### Results for zinc-doped crystals: maximum gap near the Fermi level and maximum atomic spin moment

Calculated maximum gap near the Fermi level and maximum atomic spin moment for 6 zinc-doped crystals are given in the table. The calculations used PBEsol as implemented in SIESTA. Structural relaxation was carried out separately, with r2SCAN, prior to these calculations.

| crystal | crystal structure | defect | max. gap near the Fermi level (eV) | max. spin moment of an atom (μB) |
|---|---|---|---|---|
| Al2SiO5 | Pnma | Zn-doped, cell of 32 atoms | 4.7 | 0.16 |
| Sc2AlGaO6 | R3 | Zn-doped, cell of 40 atoms | 4.0 | 0.12 |
| InCl3 | – | Zn-doped, sheet, cell of 32 atoms | 3.8 | 0.12 |
| YGaO3 | Pnma | Zn-doped, cell of 40 atoms | 3.7 | 0.16 |
| LiNbO3 | R3c | Zn-doped, cell of 40 atoms | 2.6 | 0.77 |
| In2Si2O7 | Fd-3m | Zn-doped, cell of 44 atoms | 2.0 | 0.09 |

The maximum gap near the Fermi level does not follow the maximum atomic spin moment in any recognisable pattern here. The maximum atomic spin moment ranges from 0.09 μB for Zn-doped In2Si2O7 to 0.77 μB for Zn-doped LiNbO3.